**Calculated lattice parameter a, bulk modulus and density for crystals of space group P2_13**

The table below lists lattice parameter a, bulk modulus and density for 16 crystals of space group P2_13. All values are calculated, using MACE-MPA-0 in MACE.

```
crystal,a (Å),bulk modulus (GPa),density (g/cm³)
CoSi,4.412,253.9,6.7
FeSi,4.413,185.6,6.5
NiSi,4.475,188.4,6.4
RuSi,4.722,195.2,8.1
IrSi,4.726,285.4,13.9
OsSi,4.757,119.5,13.5
AlRu,4.813,178.4,7.6
PdSi,4.838,115.8,7.9
RuGe,4.891,173.7,9.9
HfSO,5.682,135.7,8.2
ZrSO,5.726,140.3,4.9
SnSO,5.765,88.1,5.8
ZrTeO,5.981,130.2,7.3
NiSnSe,6.099,89.1,7.5
PdSeS,6.109,68.6,6.3
PdSnSe,6.402,69.9,7.7
```

Lattice parameter a and bulk modulus tend to go opposite ways. Where the lattice parameter a is larger, the bulk modulus is usually lower. FeSi and IrSi are a counterexample. With 4.726 Å against 4.413 Å, IrSi has the larger lattice parameter a. But its bulk modulus is higher: 285.4 GPa, against 185.6 GPa for FeSi. Another case is RuGe against OsSi. With 4.891 Å against 4.757 Å, RuGe has the larger lattice parameter a. Even so, its bulk modulus is higher: 173.7 GPa for RuGe and 119.5 GPa for OsSi. Group the crystals by whether they contain selenium. The 3 that do have a mean bulk modulus of 75.9 GPa. The others come to 168.5 GPa. For OsSi the lattice parameter a is 4.757 Å, for IrSi it is 4.726 Å, so nearly the same. The bulk modulus is 119.5 GPa for OsSi but 285.4 GPa for IrSi. The bulk modulus ranges from 68.6 GPa for PdSeS to 285.4 GPa for IrSi.